For 8 crystals that contain palladium, I give the volume per atom and density below. These are calculated values, obtained with PET-MAD-S 1.6 as implemented in UPET. The mean atomic mass needs no calculation. It is fixed by the formula.

| crystal | volume per atom (Å³) | mean atomic mass (u) | density (g/cm³) |
|---|---|---|---|
| InAu2Pd (P4/mmm) | 17.52 | 153.79 | 14.577 |
| AuPd3 (I4/mmm) | 15.64 | 129.06 | 13.699 |
| BaPd2 (cubic Laves) | 21.40 | 116.72 | 9.056 |
| InCu3PdBi (P-6m2) | 17.04 | 103.48 | 10.081 |
| LaPd3B (Pm-3m) | 16.88 | 93.80 | 9.228 |
| Mg2PdPt (C2/m) | 16.11 | 87.53 | 9.022 |
| Pd2PbO3 (Cmmm) | 14.71 | 78.01 | 8.806 |
| LiPd (WC type) | 13.77 | 56.68 | 6.836 |

I see a tendency for a higher mean atomic mass to go with a larger volume per atom. It is not without exceptions. AuPd3 and InCu3PdBi do not fit the tendency. With 129.06 u against 103.48 u, AuPd3 has the higher mean atomic mass, while its volume per atom of 15.64 Å³ is smaller than the 17.04 Å³ of InCu3PdBi. Of all entries, BaPd2 shows the largest volume per atom, 21.40 Å³. At the other end is LiPd, with 13.77 Å³.